Using SIESTA with vdW-DF-C09, I calculated the band gap, electron affinity and ionisation energy of 7 films with (11-20) faces, and these are the values. All structures come from an earlier relaxation with PBE.

```
crystal            crystal structure    film  band gap (eV)  electron affinity (eV)  ionisation energy (eV)
Li4CuAgSb2(11-20)                R3m   9.2 Å           0.35                   3.108                    3.46
AlWN2(11-20)                    P3m1   6.0 Å           0.34                   3.577                    3.91
Al2AsP(11-20)                   P3m1   9.9 Å           1.69                   3.808                    5.50
Al2Ga3As5(11-20)                 R3m   8.1 Å           1.15                   3.967                    5.11
GeSnTeSe(11-20)                  R3m  10.6 Å           0.60                   4.124                    4.72
MgZnCdO3(11-20)                 P3m1   8.4 Å           1.20                   4.198                    5.39
AlInSbAs(11-20)                 P3m1  15.3 Å           0.56                   4.267                    4.83
```

The band gap ranges from 0.34 eV for AlWN2(11-20) to 1.69 eV for Al2AsP(11-20). Crystals with a larger band gap mostly have a higher ionisation energy as well. Compared with AlWN2(11-20), Li4CuAgSb2(11-20) has a larger band gap (0.35 eV against 0.34 eV) and still an ionisation energy that is lower (3.46 eV against 3.91 eV).